The table lists the surface energy and work function of 9 films with (001) faces that contain tin, calculated with r2SCAN in VASP.

<table>
<tr><th>crystal</th><th>crystal structure</th><th>film</th><th>surface energy (J/m²)</th><th>work function (eV)</th></tr>
<tr><td>Ni3Sn2Bi2(001)</td><td>C2/m</td><td>5.2 Å</td><td>0.2</td><td>4.22</td></tr>
<tr><td>Sn(001)</td><td>I4_1/amd</td><td>11.1 Å</td><td>0.5</td><td>4.19</td></tr>
<tr><td>PtSn4(001)</td><td>Ccce</td><td>12.8 Å</td><td>0.6</td><td>4.37</td></tr>
<tr><td>NiAuSn(001)</td><td>I4/mmm</td><td>6.3 Å</td><td>0.7</td><td>4.56</td></tr>
<tr><td>CuAgAu2Sn2(001)</td><td>Immm</td><td>13.5 Å</td><td>0.7</td><td>4.61</td></tr>
<tr><td>Ni3Sn4(001)</td><td>C2/m</td><td>5.0 Å</td><td>0.9</td><td>4.43</td></tr>
<tr><td>IrSnSe(001)</td><td>P2_1/c</td><td>8.9 Å</td><td>1.0</td><td>4.81</td></tr>
<tr><td>RhSn(001)</td><td>P2_13</td><td>5.1 Å</td><td>1.0</td><td>4.41</td></tr>
<tr><td>CaRu4Sn6(001)</td><td>I-42m</td><td>9.8 Å</td><td>1.5</td><td>4.68</td></tr>
</table>

Of the crystals listed, IrSnSe(001) has the largest work function (4.81 eV) and Sn(001) the smallest (4.19 eV). The table shows a broad positive relation between surface energy and work function: a higher surface energy usually accompanies a larger work function. A deviation: RhSn(001) has surface energy 1.0 J/m² and work function 4.41 eV, while CuAgAu2Sn2(001) has surface energy 0.7 J/m² and work function 4.61 eV. Although the surface energy of RhSn(001) is higher, its work function is smaller.